Set: 19 crystals of space group Pm-3m. Quantities: elastic constant C12, transverse speed of sound and elastic constant C44. Source: MACE-MPA-0 calculations in MACE 0.3.16.

```json
[
  {"crystal": "Sc3GaO", "C12 (GPa)": 66.0, "transverse speed of sound (km/s)": 3.8, "C44 (GPa)": 68},
  {"crystal": "ZrHf3C4", "C12 (GPa)": 147.4, "transverse speed of sound (km/s)": 4.3, "C44 (GPa)": 197},
  {"crystal": "Hf3NbC4", "C12 (GPa)": 141.7, "transverse speed of sound (km/s)": 4.2, "C44 (GPa)": 188},
  {"crystal": "Ca3CO", "C12 (GPa)": 15.9, "transverse speed of sound (km/s)": 3.7, "C44 (GPa)": 29},
  {"crystal": "Cd3PbTe4", "C12 (GPa)": 23.7, "transverse speed of sound (km/s)": 1.6, "C44 (GPa)": 15},
  {"crystal": "La3YN", "C12 (GPa)": 35.8, "transverse speed of sound (km/s)": 2.2, "C44 (GPa)": 36},
  {"crystal": "Mn3InC", "C12 (GPa)": 88.5, "transverse speed of sound (km/s)": 3.3, "C44 (GPa)": 83},
  {"crystal": "Ge4Se3S", "C12 (GPa)": 15.2, "transverse speed of sound (km/s)": 2.5, "C44 (GPa)": 19},
  {"crystal": "Sr3GaO", "C12 (GPa)": 23.9, "transverse speed of sound (km/s)": 2.5, "C44 (GPa)": 33},
  {"crystal": "Mg3CuO4", "C12 (GPa)": 108.0, "transverse speed of sound (km/s)": 4.8, "C44 (GPa)": 112},
  {"crystal": "ZrV3N4", "C12 (GPa)": 145.7, "transverse speed of sound (km/s)": 3.8, "C44 (GPa)": 68},
  {"crystal": "Na3IO", "C12 (GPa)": 21.4, "transverse speed of sound (km/s)": 2.8, "C44 (GPa)": 33},
  {"crystal": "CaB6", "C12 (GPa)": 51.5, "transverse speed of sound (km/s)": 4.8, "C44 (GPa)": 26},
  {"crystal": "Sc3GaN", "C12 (GPa)": 65.1, "transverse speed of sound (km/s)": 4.6, "C44 (GPa)": 101},
  {"crystal": "V3InN4", "C12 (GPa)": 176.7, "transverse speed of sound (km/s)": 3.1, "C44 (GPa)": 61},
  {"crystal": "Ba3GaO", "C12 (GPa)": 19.1, "transverse speed of sound (km/s)": 1.8, "C44 (GPa)": 17},
  {"crystal": "La3InN", "C12 (GPa)": 42.0, "transverse speed of sound (km/s)": 2.2, "C44 (GPa)": 34},
  {"crystal": "Ca3GaO", "C12 (GPa)": 41.3, "transverse speed of sound (km/s)": 3.2, "C44 (GPa)": 45},
  {"crystal": "Ti4C3N", "C12 (GPa)": 128.7, "transverse speed of sound (km/s)": 6.5, "C44 (GPa)": 191}
]
```

In most cases, where the transverse speed of sound is higher, the elastic constant C44 is higher. The trend fails for CaB6 against Mn3InC. Transverse speed of sound: 4.8 km/s and 3.3 km/s. Elastic constant C44: 26 GPa and 83 GPa. The elastic constant C44 of CaB6 is lower despite the higher transverse speed of sound. The transverse speed of sound spans from 1.6 km/s for Cd3PbTe4 to 6.5 km/s for Ti4C3N. One element changes down a group: Ca3GaO 3.2 km/s, Sr3GaO 2.5 km/s, Ba3GaO 1.8 km/s. The transverse speed of sound falls at each step.